Distance to the site's neighbours and density of states near the Fermi level across point defects in crystals that contain tungsten

Take 16 point defects in crystals that contain tungsten. Their distance to the site's neighbours and density of states near the Fermi level, as listed below, were obtained from PBE+D3(BJ) calculations in VASP.

| crystal | crystal structure | defect | mean distance to neighbours (Å) | DOS within 0.4 eV of the Fermi level (states/eV per atom) |
|---|---|---|---|---|
| ReWMo2S8 | Imm2 | 12.5% N | 2.05 | 0.098 |
| ReW2MoS8 | Pmm2 | Nb-doped, cell of 24 atoms | 2.44 | 0.133 |
| TaWSeS3 | P3m1 | Sb-doped, cell of 24 atoms | 2.80 | 0.241 |
| NbW2MoSe8 | Pmm2 | Sb-doped, cell of 24 atoms | 2.72 | 0.261 |
| TaW2MoSe8 | P3m1 | 25% Bi | 2.92 | 0.283 |
| NbWSe2S2 | P3m1 | In-doped, cell of 24 atoms | 2.64 | 0.284 |
| NbWMo2S8 | Pmm2 | P-doped, cell of 24 atoms | 2.43 | 0.290 |
| TaWSe2S2 | P3m1 | 25% Sb | 3.00 | 0.304 |
| TaW3Se4S4 | P3m1 | In-doped, cell of 36 atoms | 2.68 | 0.330 |
| NbWS4 | P-6m2 | 6.25% Sb | 2.93 | 0.333 |
| TaNbW2S8 | Pmm2 | Sb-doped, cell of 24 atoms | 2.59 | 0.363 |
| TaWS4 | P-6m2 | As-doped, cell of 24 atoms | 2.64 | 0.364 |
| NbW2MoS8 | Cm | 12.5% P | 2.42 | 0.394 |
| HfWTe2S2 | P-6m2 | P-doped, cell of 24 atoms | 3.28 | 0.404 |
| VWS4 | P-6m2 | 25% As | 2.65 | 0.429 |
| NbWSe4 | P-6m2 | As-doped, cell of 24 atoms | 2.59 | 0.435 |

In the table, P-doped HfWTe2S2 has the largest distance to the site's neighbours. That value is 3.28 Å. At the other end sits ReWMo2S8 with 12.5% N, with 2.05 Å. The density of states near the Fermi level and the distance to the site's neighbours do not track each other here. Knowing one tells you little about the other.